Computed density, Young's modulus and bulk modulus of some crystals of three elements

Calculations with PET-MAD-S 1.6 in UPET give the density, Young's modulus and bulk modulus of the 15 crystals of three elements collected in the table.

```
crystal,density (g/cm³),Young's modulus (GPa),bulk modulus (GPa)
Al3Ga4N7 (R3m),4.95,297.06,194.1
B2TeS2 (I4_1md),4.16,149.82,72.3
Zr3Te2S (R32),6.98,163.11,103.6
Zr4VC5 (R-3m),6.45,383.88,217.0
ZrHf2N2 (P2/m),11.21,254.30,174.0
YSc3Cu4 (Im-3m),5.52,101.98,79.7
Al3GaSb4 (P-4m2),4.50,68.04,50.6
TaVRe2 (P2/m),16.65,194.93,200.5
Ti3AlGe (Pm-3m),3.99,78.41,93.2
Ti3TaC4 (Pm-3m),7.38,427.35,246.5
ScZnAu (P6_3/mmc),9.55,97.44,101.5
In3BN4 (P-43m),6.88,262.04,183.2
In2TeC (R3m),6.17,69.18,56.1
Pb5SeS4 (R-3m),7.56,68.06,54.5
ZrSiC2 (Pmc2_1),4.56,148.99,162.6
```

No crystal in the table exceeds Ti3TaC4 in Young's modulus, which reaches 427.35 GPa there, and none falls below Al3GaSb4, at 68.04 GPa. By and large, bulk modulus and Young's modulus rise together in this table, with a higher bulk modulus usually meaning a higher Young's modulus. The tendency has exceptions. One is ScZnAu, which has a higher bulk modulus than B2TeS2 (101.5 GPa against 72.3 GPa) but a Young's modulus of 97.44 GPa, lower than the 149.82 GPa of B2TeS2. The 3 crystals that contain nitrogen have a mean Young's modulus of 271.13 GPa, the others one of 162.60 GPa.